## Results for crystals that contain iron: degree of spin polarisation near the Fermi level and Fermi velocity

For 9 crystals that contain iron, the degree of spin polarisation near the Fermi level and Fermi velocity were calculated with PBE using SIESTA. The results are tabulated below. The column for mean atomic mass came from the chemical formula alone, not from any calculation.

```
crystal,mean atomic mass (u),degree of spin polarisation (%),mean Fermi velocity (×10⁵ m/s)
FeCoNi2 (F-43m),58,72,2.19
Fe2CoPt (Immm),91,71,2.86
TiFeCoPt (P4mm),89,70,2.14
FeNi2Pt (R3m),92,69,2.79
FeNi2Pt (P-3m1),92,68,2.89
MnFe3 (Cmmm),56,47,2.98
MnFe2Co (P2/m),56,42,2.29
FePt2 (I4/mmm),149,37,5.41
FeNiPtIr (P2/m),125,36,3.40
```

A higher Fermi velocity tended to go with a lower degree of spin polarisation near the Fermi level in this table. Fe2CoPt and MnFe2Co were one exception. Although Fe2CoPt had the higher Fermi velocity (2.86 ×10⁵ m/s, against 2.29 ×10⁵ m/s for MnFe2Co), its degree of spin polarisation near the Fermi level of 71 % was higher than the 42 % of MnFe2Co.